All values in the table are calculated. They cover the maximum zone-centre phonon frequency without LO shift, density of states near the Fermi level, formation energy and volume per atom of 13 crystals of space group I-4m2 that contain nitrogen and come from PBEsol runs in the unnamed plane-wave code.

```
crystal	max. phonon at Γ, no LO shift (cm⁻¹)	DOS within 0.2 eV of the Fermi level (states/eV per atom)	formation energy (eV/atom)	volume per atom (Å³)
Hf2NbAlN4	658	0.223	-1.45	10.6
ZrHf2NbN4	552	0.372	-1.72	11.3
Zr2HfNbN4	543	0.382	-1.73	11.4
ZrHfTi2N4	578	0.385	-1.87	10.6
Hf2TiNbN4	574	0.408	-1.70	10.7
TiTa2NbN4	630	0.443	-1.32	10.2
ZrTiW2N4	632	0.526	-0.95	10.2
Hf2NbMoN4	579	0.526	-1.30	10.8
Zr2TiMoN4	576	0.544	-1.48	10.7
HfTi2MoN4	600	0.550	-1.49	10.0
Hf4CN2	590	0.565	-1.37	13.3
TiSiN	701	0.724	-0.70	11.0
Ti2Mo2CN	760	0.798	-0.68	12.4
```

- In most cases a crystal with a higher formation energy also has a higher maximum zone-centre phonon frequency without LO shift.
- One exception is Hf2NbMoN4, whose formation energy of -1.30 eV/atom is higher than the -1.45 eV/atom of Hf2NbAlN4, whilst its maximum zone-centre phonon frequency without LO shift, 579 cm⁻¹, is lower than 658 cm⁻¹.
- The 8 crystals that contain hafnium have a mean formation energy of -1.58 eV/atom, against -1.03 eV/atom for the rest.